The table lists the volume per atom and degree of spin polarisation near the Fermi level of 15 crystals that contain cobalt. All values were calculated with PBEsol in SIESTA.

```
crystal             volume per atom (Å³)  degree of spin polarisation (%)
BaCo2Bi2O (P4/mmm)                  21.5                             29.9
HfCoF6 (Fm-3m)                      16.0                            100.0
Co2AgSn (Pmm2)                      14.4                             65.4
LaCo5 (P6/mmm)                      13.8                             78.7
Co2Pd5Pt (Pm)                       13.7                             57.5
Ti3Co4 (I4/mmm)                     12.6                             38.6
AlCoRu (I4mm)                       12.5                             12.6
GaCo4Ge3 (R3)                       12.1                             49.8
MnCoRu2 (P3m1)                      11.9                              7.6
FeCo2Pd (I4/mmm)                    11.8                             70.1
Co2NiCu (Pmm2)                      10.7                             69.6
FeCo3 (R-3m)                        10.6                             55.9
Co7Cu (P4/mmm)                      10.5                             70.6
Fe3Co2O5 (R-3m)                      9.4                             88.8
Co2Cu3O5 (R-3m)                      9.1                             45.1
```

The largest volume per atom in the table is that of BaCo2Bi2O, 21.5 Å³. The smallest is that of Co2Cu3O5, 9.1 Å³. We find no clear link between the volume per atom and the degree of spin polarisation near the Fermi level here. The volume per atom of MnCoRu2 (11.9 Å³) is close to that of FeCo2Pd (11.8 Å³). The degree of spin polarisation near the Fermi level, however, is 7.6 % for MnCoRu2 and 70.1 % for FeCo2Pd.